Point defects in crystals that contain sulfur: calculated distance to the site's neighbours, maximum atomic spin moment and change in volume per atom

Below are distance to the site's neighbours, maximum atomic spin moment and change in volume per atom of 8 point defects in crystals that contain sulfur. They come from rVV10 calculations run in the unnamed plane-wave code.

```
crystal	crystal structure	defect	mean distance to neighbours (Å)	max. spin moment of an atom (μB)	change in volume (%)
ZrS3	P2_1/m	12.5% V, +2% biaxial strain in the (001) plane	2.569	1.0	-0.59
Pt5Se8S2	Cm	Cr-doped, cell of 30 atoms	2.530	2.6	-0.25
S	P3_221	Li-doped, cell of 27 atoms	2.516	0.2	-0.98
TaWSe3S	P3m1	Fe-doped, cell of 24 atoms	2.471	1.9	-0.61
In2SeS	P6_3mc	N-doped, cell of 32 atoms	2.194	0.4	-2.08
PtS2	CdI2 type	16.7% V	2.427	1.3	-0.20
Sb2S3	Pnma	Pd-doped, cell of 40 atoms	2.473	0.3	-0.76
Sn2SeS	Pmn2_1	12.5% Al	2.502	0.2	-1.96
```

Sorting by the change in volume per atom roughly sorts the crystals by the maximum atomic spin moment as well, in the same direction. The tendency does not hold for Li-doped S and N-doped In2SeS. Li-doped S has a larger change in volume per atom (-0.98 % vs. -2.08 %). Its maximum atomic spin moment is nonetheless smaller (0.2 μB vs. 0.4 μB).